## Point defects in crystals that contain silicon: calculated change in volume per atom and distance to the site's neighbours

The table lists the change in volume per atom and distance to the site's neighbours of 8 point defects in crystals that contain silicon. All values were calculated with r2SCAN in VASP.

| crystal | crystal structure | defect | change in volume (%) | mean distance to neighbours (Å) |
|---|---|---|---|---|
| SiO2 | P4_12_12 | C-doped, cell of 48 atoms | −6.03 | 1.39 |
| Si2Ge | C2/m | Al-doped, cell of 24 atoms | 0.63 | 2.43 |
| SiGe3 | C2/m | 4.17% Al | 0.21 | 2.44 |
| NiSi | P2_13 | 12.5% Ga | 0.85 | 2.46 |
| MoSi2 | P6_222 | 16.7% P | 0.46 | 2.61 |
| SiGe5 | P-3m1 | 10% In | 3.50 | 2.63 |
| W3MoSi8 | Cmmm | 6.25% Ge | 0.76 | 2.64 |
| PdPtSi2 | P2_1/m | 12.5% Ge | 1.18 | 2.66 |

Of the crystals listed, SiGe5 with 10% In has the largest change in volume per atom, at 3.50 %. The smallest change in volume per atom belongs to C-doped SiO2, at −6.03 %. Where the distance to the site's neighbours is larger, the change in volume per atom is usually larger as well. The trend does not hold for SiGe3 with 4.17% Al relative to Al-doped Si2Ge. The distance to the site's neighbours is larger for SiGe3 with 4.17% Al (2.44 Å) than for Al-doped Si2Ge (2.43 Å). The change in volume per atom of SiGe3 with 4.17% Al (0.21 %) is nonetheless smaller than that of Al-doped Si2Ge (0.63 %).